This table collects 14 crystals of space group P6_3mc together with their bulk modulus and elastic constant C33. The values come from calculations with PBEsol, run in GPAW.

| crystal | bulk modulus (GPa) | C33 (GPa) |
|---|---|---|
| CaAlBiO | 51 | 80.48 |
| NbSiC2 | 201 | 392.79 |
| NaSnP | 33 | 44.08 |
| NaSnSb | 24 | 24.70 |
| KSnBi | 22 | 27.81 |
| ZnSe | 66 | 121.27 |
| KSnAs | 28 | 41.10 |
| NaCdP | 33 | 37.19 |
| NaSnN | 57 | 89.02 |
| TiSiC2 | 187 | 244.93 |
| LiTlGe | 43 | 76.29 |
| LiMgSb | 33 | 42.05 |
| NaHgP | 33 | 37.56 |
| SiSn | 62 | 131.79 |

Crystals with a higher bulk modulus mostly have a higher elastic constant C33 as well. The trend is not followed by NaCdP and KSnAs. The bulk modulus of NaCdP is higher (33 GPa, against 28 GPa for KSnAs), while the elastic constant C33 of NaCdP, at 37.19 GPa, is lower than the 41.10 GPa of KSnAs. The bulk modulus runs from 22 GPa for KSnBi up to 201 GPa for NbSiC2. The 3 crystals that contain silicon have a mean bulk modulus of 150 GPa. For the others, the mean is 38 GPa.